Here we give the maximum atomic spin moment, volume per atom and band gap on the k-point mesh of 8 crystals of space group P4/nmm. The values come from PBE+U calculations in VASP 6.6.1. A gap below 0.1 eV counts as zero. The mean atomic mass is not a calculated result. It follows from the formula.

| crystal | mean atomic mass (u) | max. spin moment of an atom (μB) | volume per atom (Å³) | gap on the k-point mesh (eV) |
|---|---|---|---|---|
| LaVAgO4 | 51.7 | 1.00 | 14.1 | 0.5 |
| LiNi2O2F | 29.2 | 1.75 | 9.1 | 3.5 |
| Ni3SiO5 | 31.6 | 1.79 | 10.5 | 2.6 |
| Ni3GeO5 | 36.5 | 1.79 | 11.2 | 1.9 |
| MnCu2SiO5 | 32.2 | 4.33 | 11.0 | 0.0 |
| MnTl2SiO5 | 63.5 | 4.62 | 14.6 | 0.0 |
| Mn2CdGeO5 | 41.7 | 4.63 | 13.2 | 1.1 |
| EuPdRhGe2 | 101.3 | 6.71 | 19.4 | 0.0 |

Of the crystals here, 3 contain nickel. For them the mean band gap on the k-point mesh is 2.7 eV, against 0.3 eV for the others. As a rule, the mean atomic mass is lower where the band gap on the k-point mesh is larger. The rule does not always hold. Compare LaVAgO4 and MnCu2SiO5: band gap on the k-point mesh 0.5 eV and 0.0 eV, mean atomic mass 51.7 u and 32.2 u. Here the crystal with the larger band gap on the k-point mesh has the higher mean atomic mass, against the trend.